For 9 point defects in crystals that contain oxygen, the outward shift of the neighbours, maximum atomic spin moment and gap between filled and empty levels were calculated in VASP 6.6.1 with rev-vdW-DF2, and the table collects the results.

```
crystal    crystal structure                                                                  defect  mean outward shift of neighbours (Å)  max. spin moment of an atom (μB)  gap between filled and empty levels (eV)
MnH2O2                  C2/m                                             H vacancy, cell of 29 atoms                                 0.131                              4.47                                      0.20
As3H5O10                 P-1                               H vacancy (site 1 of 3), cell of 35 atoms                                 0.091                              0.50                                      0.16
SiO2                  I4/mcm                                            Si vacancy, cell of 23 atoms                                 0.067                              0.74                                      0.16
AlCoBi2O6               Pmm2                              O vacancy (next to 2 Al), cell of 29 atoms                                 0.236                              2.64                                      0.07
AlHO2                 Cmc2_1                                             H vacancy, cell of 31 atoms                                 0.081                              0.49                                      0.00
Mg3H4O5                P-3m1                               H vacancy (site 1 of 2), cell of 47 atoms                                 0.068                              0.49                                      0.00
NiH2O2                 P-3m1  H vacancy, +0.75% biaxial strain in the (0001) plane, cell of 44 atoms                                 0.046                              1.56                                      0.00
CdH2O2                 P-3m1                                             H vacancy, cell of 29 atoms                                −0.009                              0.35                                      0.00
ZnCdH4O4                P2/m                               H vacancy (site 2 of 2), cell of 29 atoms                                 0.049                              0.29                                      0.00
```

The H vacancy in MnH2O2 had the largest maximum atomic spin moment, 4.47 μB, and the H vacancy in ZnCdH4O4 the smallest, 0.29 μB. A larger gap between filled and empty levels tended to go with a larger maximum atomic spin moment. The H vacancy in As3H5O10 and the H vacancy in NiH2O2 went against this. The H vacancy in As3H5O10 had the larger gap between filled and empty levels, 0.16 eV against 0.00 eV, but its maximum atomic spin moment, 0.50 μB, was smaller than the 1.56 μB of the H vacancy in NiH2O2.